# Results for films that contain titanium: work function and density of states near the Fermi level

The table lists the work function and density of states near the Fermi level of 9 films that contain titanium, calculated with LDA in SIESTA. Before these calculations, the structures had been relaxed with r2SCAN.

| crystal | crystal structure | film | work function (eV) | DOS within 0.2 eV of the Fermi level (states/eV per atom) |
|---|---|---|---|---|
| TiIrSi2(001) | P2_1/m | 6.0 Å | 4.98 | 0.8 |
| TiTaSi4(010) | Amm2 | 5.3 Å | 4.59 | 0.6 |
| TiAlRu2(110) | P4/mmm | 4.3 Å | 4.58 | 1.2 |
| TiRu(110) | CsCl type | 6.5 Å | 4.51 | 0.8 |
| TiWSi2(100) | Pmn2_1 | 6.0 Å | 4.50 | 0.7 |
| TiNbSi4(001) | C2/m | 7.2 Å | 4.44 | 0.5 |
| TiAl4Co(010) | Amm2 | 7.8 Å | 4.20 | 0.7 |
| HfTiN2(10-10) | P-3m1 | 8.9 Å | 3.76 | 0.4 |
| Ti3Sn(10-11) | P6_3/mmc | 6.9 Å | 3.19 | 1.5 |

Comparing the density of states near the Fermi level with the work function, no clear pattern appears in these data. No crystal in the table has a density of states near the Fermi level above that of Ti3Sn(10-11), which is 1.5 states/eV per atom, and none has one below that of HfTiN2(10-10), which is 0.4 states/eV per atom.